We calculated the maximum atomic spin moments for 7 crystals of space group P4/mmm with PBE in FLEUR, and the results are listed below. The mean atomic mass in the table is not a result of the calculations. It follows directly from the chemical formula.

| crystal | mean atomic mass (u) | max. spin moment of an atom (μB) |
|---|---|---|
| MnNi5Ir6 | 125.14 | 1.11 |
| SrCaRu2O6 | 42.58 | 1.27 |
| KNiF3 | 30.96 | 1.68 |
| CoAu | 127.95 | 1.81 |
| Cr2CN | 32.50 | 1.96 |
| Fe2CoNi | 57.33 | 2.78 |
| Mn2CoPd | 68.81 | 3.52 |

Knowing the maximum atomic spin moment of a crystal here does not tell you much about its mean atomic mass. The maximum atomic spin moment runs from 1.11 μB for MnNi5Ir6 up to 3.52 μB for Mn2CoPd. If you take only the 3 crystals that contain cobalt, their maximum atomic spin moment averages 2.70 μB, compared with 1.50 μB for the rest.